Below are 13 films that contain calcium. Their ionisation energy and minimum direct gap were calculated with PBE. The program was VASP.

| crystal | crystal structure | film | ionisation energy (eV) | minimum direct gap (eV) |
|---|---|---|---|---|
| CaMgGe(110) | half-Heusler | 9.6 Å | 3.62 | 0.732 |
| CaWO4(001) | I4_1/a | 5.8 Å | 7.55 | 4.264 |
| CaHF(110) | half-Heusler | 7.7 Å | 4.96 | 4.213 |
| CaClF(11-20) | P6_3/mmc | 5.9 Å | 6.70 | 4.819 |
| CaCdAsCl(11-20) | P-6m2 | 9.3 Å | 4.51 | 1.515 |
| Ca2ClF3(010) | – | 8 Å, Cl at the surface | 6.82 | 3.469 |
| CaGa2Sb2(11-20) | R-3m | 4.4 Å | 4.28 | 0.965 |
| Ca2MgZn3Sb4(10-11) | – | 14 Å, Mg at the surface | 3.49 | 0.457 |
| CaMgZnO3(001) | – | 9 Å, Ca at the surface | 2.89 | 1.342 |
| CaGa2GeTe(11-20) | P6_3mc | 8.5 Å | 4.00 | 0.292 |
| Ca2PbO4(010) | Pbam | 14.9 Å | 5.13 | 1.694 |
| Ca2NCl(11-20) | P-3m1 | 5.4 Å | 2.68 | 0.490 |
| CaF2(010) | Pmc2_1 | 4.2 Å | 8.62 | 6.022 |

CaF2(010) has the largest minimum direct gap, with 6.022 eV. CaGa2GeTe(11-20) has the smallest, with 0.292 eV. As a rule, a larger minimum direct gap goes with a higher ionisation energy in this table. The tendency does not hold for CaMgZnO3(001) and CaGa2GeTe(11-20). The minimum direct gap of CaMgZnO3(001) is 1.342 eV, that of CaGa2GeTe(11-20) is 0.292 eV. The ionisation energy of CaMgZnO3(001) is 2.89 eV, that of CaGa2GeTe(11-20) is 4.00 eV, so it is lower for CaMgZnO3(001).